## Change in volume per atom and distance to the site's neighbours of scandium-doped crystals that contain oxygen

For 14 scandium-doped crystals that contain oxygen, the table gives the change in volume per atom and distance to the site's neighbours. These are calculated values, obtained with PET-OMat-S in UPET.

```
crystal     crystal structure                      defect  change in volume (%)  mean distance to neighbours (Å)
Sr2HfCrO6               Fm-3m  Sc-doped, cell of 40 atoms                  2.65                            2.039
TiGeO4                   Cmmm  Sc-doped, cell of 24 atoms                  2.38                            2.077
MgO2                     R-3m  Sc-doped, cell of 24 atoms                  2.13                            2.131
Ti3VO8                   Cmmm  Sc-doped, cell of 24 atoms                  1.75                            2.094
Ba2SrTi3O9               Amm2  Sc-doped, cell of 30 atoms                  0.86                            2.116
HfGeO4                 I4_1/a  Sc-doped, cell of 24 atoms                  0.69                            2.242
ZrHf3O8                 P-42m  Sc-doped, cell of 24 atoms                  0.40                            2.096
SrHfO3                   Pnma  Sc-doped, cell of 40 atoms                  0.12                            2.122
LiLa2FeO6                 R-3  Sc-doped, cell of 40 atoms                 -0.09                            2.495
Ba2ZrO4                I4/mmm  Sc-doped, cell of 35 atoms                 -0.39                            2.142
Ti3PbO8                  Cmmm  Sc-doped, cell of 48 atoms                 -0.80                            2.117
Sr3V2O8                  R-3m  Sc-doped, cell of 52 atoms                 -1.48                            2.223
Y2Si2O7                  C2/m  Sc-doped, cell of 33 atoms                 -2.16                            2.149
SrWO4                  I4_1/a  Sc-doped, cell of 24 atoms                -11.07                            2.381
```

Crystals with a larger distance to the site's neighbours mostly have a smaller change in volume per atom. One exception: Sc-doped HfGeO4 has a larger distance to the site's neighbours than Sc-doped Ti3PbO8 (2.242 Å against 2.117 Å), while its change in volume per atom is larger (0.69 % against -0.80 %).